# Comparing gap between filled and empty levels, defect formation energy, maximum shift of a host atom and outward shift of the neighbours across point defects in crystals that contain sulfur

The table gives calculated values for 9 point defects in crystals that contain sulfur. It shows the gap between filled and empty levels, defect formation energy, maximum shift of a host atom and outward shift of the neighbours. We used PBEsol in VASP for all of them.

| crystal | crystal structure | defect | gap between filled and empty levels (eV) | defect formation energy (eV) | max. shift of a host atom (Å) | mean outward shift of neighbours (Å) |
|---|---|---|---|---|---|---|
| GeSnTeS | R3m | Te vacancy, cell of 27 atoms | 0.0 | 1.9 | 0.6 | -0.054 |
| SnPb4Te3S2 | R-3m | S-on-Te antisite (site 1 of 2), cell of 30 atoms | 0.3 | -0.2 | 0.2 | -0.175 |
| Mg4TeSe2S | Cm | S-on-Te antisite, cell of 32 atoms | 2.1 | -1.2 | 0.3 | -0.260 |
| AlInS3 | P6_3/mmc | S vacancy (4-fold site), cell of 29 atoms | 1.0 | 1.9 | 1.0 | 0.019 |
| Zn4Te2SeS | P-42m | Te-on-S antisite, cell of 32 atoms | 1.0 | 0.6 | 0.2 | 0.236 |
| Zn3BeS4 | R3m | Zn-on-Be antisite, cell of 32 atoms | 2.5 | 0.3 | 0.2 | 0.138 |
| Zn2CdSeS2 | P3m1 | Se vacancy, cell of 23 atoms | 1.2 | 3.5 | 0.8 | -0.141 |
| BaB2S4 | Cc | B vacancy (3-fold site), cell of 27 atoms | 0.3 | 2.7 | 1.1 | -0.211 |
| Ga2In4Se5S | – | Ga-on-In antisite (site 2 of 4), sheet, cell of 36 atoms | 1.7 | -0.2 | 0.2 | -0.159 |

The Se vacancy in Zn2CdSeS2 has the highest defect formation energy in the table, at 3.5 eV. The S-on-Te antisite in Mg4TeSe2S has the lowest defect formation energy, at -1.2 eV. In most cases, a higher defect formation energy goes with a larger maximum shift of a host atom. There may be exceptions. The trend does not hold for the Te-on-S antisite in Zn4Te2SeS and the S-on-Te antisite in Mg4TeSe2S. The Te-on-S antisite in Zn4Te2SeS has a defect formation energy of 0.6 eV and the S-on-Te antisite in Mg4TeSe2S one of -1.2 eV. Still, the maximum shift of a host atom of the Te-on-S antisite in Zn4Te2SeS is smaller: 0.2 Å against 0.3 Å. We split the table into two groups. The 4 crystals that contain tellurium have a mean defect formation energy of 0.3 eV. The others average 1.6 eV.

All defects here are neutral. The energies assume that atoms are exchanged with the pure elements.